### Calculated formation energy and mean nearest-neighbour distance for crystals that contain aluminium

I calculated the formation energy and mean nearest-neighbour distance of 9 crystals that contain aluminium with PET-OMat-S. The program used was UPET 0.3.1. The results are collected in the table. The mean atomic mass follows from the formula alone. No calculation was needed for it.

```
crystal,structure,mean atomic mass (u),formation energy (eV/atom),mean nearest-neighbour distance (Å)
ScAlN2,P4/nmm,25.0,-1.526,2.02
Sc3AlGaN5,Imm2,30.2,-1.389,2.15
Al6AsP5,Pmm2,32.6,-0.601,2.39
Sc2Al6Ga3InP12,P1,39.5,-0.560,2.40
YAl2Ga4SbN8,I-4m2,41.0,-0.538,1.99
AlGa,Pm,48.4,0.038,2.87
Mn4Al8Co2CuAu,Fmmm,50.9,-0.347,2.55
Al3InSb3As,Cm,79.5,-0.180,2.62
La3Al,P6_3/mmc,110.9,-0.199,3.30
```

La3Al has a mean nearest-neighbour distance of 3.30 Å. This is the largest mean nearest-neighbour distance in the table. YAl2Ga4SbN8 has the smallest mean nearest-neighbour distance, at 1.99 Å. The mean atomic mass and the mean nearest-neighbour distance seem to rise together. There may be exceptions to this. One exception can be seen when YAl2Ga4SbN8 is compared with Sc3AlGaN5. YAl2Ga4SbN8 has the higher mean atomic mass, 41.0 u against 30.2 u. But its mean nearest-neighbour distance is smaller, 1.99 Å against 2.15 Å.